# Results for films with (110) faces: electron affinity, band gap and ionisation energy

For 6 films with (110) faces, the table gives the electron affinity, band gap and ionisation energy. The values come from calculations with LDA, carried out in CP2K. The structures used here come from an earlier relaxation with PBE.

| crystal | crystal structure | film | electron affinity (eV) | band gap (eV) | ionisation energy (eV) |
|---|---|---|---|---|---|
| K2MgMnF6(110) | C2/m | 6.2 Å | 2.10 | 2.1 | 4.22 |
| Pb2SeS(110) | P4mm | 12.3 Å | 3.78 | 1.1 | 4.85 |
| SiC(110) | zinc blende | 4.6 Å, H-capped | 2.57 | 2.7 | 5.24 |
| GaCuSe2(110) | I-42d | 4.0 Å | 3.98 | 1.7 | 5.70 |
| MgZnTe2(110) | Pmc2_1 | 7.8 Å | 3.76 | 2.0 | 5.77 |
| SnSiO4(110) | I4_1/amd | 7.0 Å | 6.79 | 1.5 | 8.24 |

Crystals with a higher ionisation energy tend to have a larger electron affinity as well. SiC(110) and Pb2SeS(110) form an exception. The ionisation energy of SiC(110) (5.24 eV) is higher than that of Pb2SeS(110) (4.85 eV). Even so, the electron affinity of SiC(110) (2.57 eV) is smaller than that of Pb2SeS(110) (3.78 eV). Among these crystals, SnSiO4(110) reaches the highest ionisation energy. The crystal with the lowest ionisation energy is K2MgMnF6(110).